This table holds calculated density, mean nearest-neighbour distance and formation energy for 13 crystals of space group Cmcm, obtained with PBE in GPAW. The mean atomic mass came from the formula, not from the calculations. With PBE, volumes tend to come out slightly too large and densities correspondingly slightly too low.

\begin{tabular}{lrrrr}
\hline
crystal & density (g/cm³) & mean nearest-neighbour distance (Å) & formation energy (eV/atom) & mean atomic mass (u) \\
\hline
Na3ZrF8 & 2.67 & 2.088 & -2.9417 & 26.01 \\
Na3HfF8 & 3.42 & 2.089 & -2.9403 & 33.29 \\
Na3TiF8 & 2.48 & 2.017 & -2.8037 & 22.40 \\
Al2O3 & 3.99 & 1.886 & -2.6750 & 20.39 \\
TaNbO5 & 4.40 & 1.913 & -2.6429 & 50.55 \\
SrLaNiO4 & 6.30 & 2.099 & -2.3227 & 49.89 \\
VFeO4 & 3.81 & 1.768 & -1.7944 & 28.46 \\
CsYZnTe3 & 4.95 & 2.957 & -1.1210 & 111.67 \\
ZrHf2C3 & 10.51 & 2.330 & -0.9724 & 80.71 \\
CePtSi2 & 8.57 & 2.602 & -0.9701 & 97.84 \\
CdSeO4 & 4.67 & 1.771 & -0.8296 & 42.56 \\
Na2AgAs & 4.04 & 2.804 & -0.3889 & 57.19 \\
Au2PbP2 & 10.10 & 2.429 & -0.1527 & 132.62 \\
\hline
\end{tabular}

- Of all entries, the mean nearest-neighbour distance was largest for CsYZnTe3 (2.957 Å) and smallest for VFeO4 (1.768 Å).
- As a tendency, crystals with a larger mean nearest-neighbour distance also showed a higher mean atomic mass.
- Na3ZrF8 and CdSeO4 went against this. Na3ZrF8 had the larger mean nearest-neighbour distance, 2.088 Å against 1.771 Å, but its mean atomic mass, 26.01 u, was lower than the 42.56 u of CdSeO4.